**Calculated minimum direct gaps of crystals that contain selenium**

For 9 crystals that contain selenium, minimum direct gaps were calculated with LDA using Quantum ESPRESSO. The results are given below. The crystal structures were relaxed with rev-vdW-DF2 beforehand. The column for mean atomic mass is computed from the formula alone.

| crystal | mean atomic mass (u) | minimum direct gap (eV) |
|---|---|---|
| Pb3SeO6 (Cmcm) | 80 | 1.7 |
| Mo2Te3Se (P3m1) | 109 | 0.8 |
| MoSeS (P-6m2) | 69 | 0.8 |
| WSe2 (R3m) | 114 | 1.6 |
| GeSnSe2 (P2_1/m) | 87 | 0.7 |
| SnSe (Pnma) | 99 | 0.6 |
| WMoSe4 (P-6m2) | 99 | 1.3 |
| PdSeO3 (P2_1/m) | 47 | 1.3 |
| Ge4Se3S (Pmc2_1) | 70 | 0.7 |

Sorting the entries by minimum direct gap does not produce any clear trend in mean atomic mass. Pb3SeO6 has the largest minimum direct gap, at 1.7 eV. SnSe has the smallest, at 0.6 eV.